### Niobium-doped crystals: substitution energy and maximum gap near the Fermi level

Calculations with r2SCAN, carried out in VASP, provide the substitution energy and maximum gap near the Fermi level of the 8 niobium-doped crystals listed in the table below.

```
crystal	crystal structure	defect	substitution energy (eV)	max. gap near the Fermi level (eV)
InN	wurtzite	Nb-doped, cell of 36 atoms	-1.4	0.321
GaCuSe2	I-42d	Nb-doped, cell of 40 atoms	0.9	0.360
HfTiO4	Pmma	Nb-doped, cell of 24 atoms	1.5	2.454
ZrHfGe2O8	P422	Nb-doped, cell of 48 atoms	3.2	2.509
GeO2	Pbcn	Nb-doped, cell of 24 atoms	-2.0	2.974
Hf3TiO8	P-43m	Nb-doped, cell of 48 atoms	2.3	3.600
ScTaSiGeO8	I-4m2	Nb-doped, cell of 48 atoms	0.7	3.684
LuYTa2O8	C2	Nb-doped, cell of 24 atoms	0.4	4.174
```

Among these crystals, the substitution energy is highest for Nb-doped ZrHfGe2O8 (3.2 eV) and lowest for Nb-doped GeO2 (-2.0 eV). No clear connection between the substitution energy and the maximum gap near the Fermi level can be discerned in these data. A mean substitution energy of 2.3 eV is found for the 3 crystals that contain hafnium, compared with -0.3 eV for the rest of the table. The defects considered are neutral. Their energies are given for atoms exchanged with the pure elements.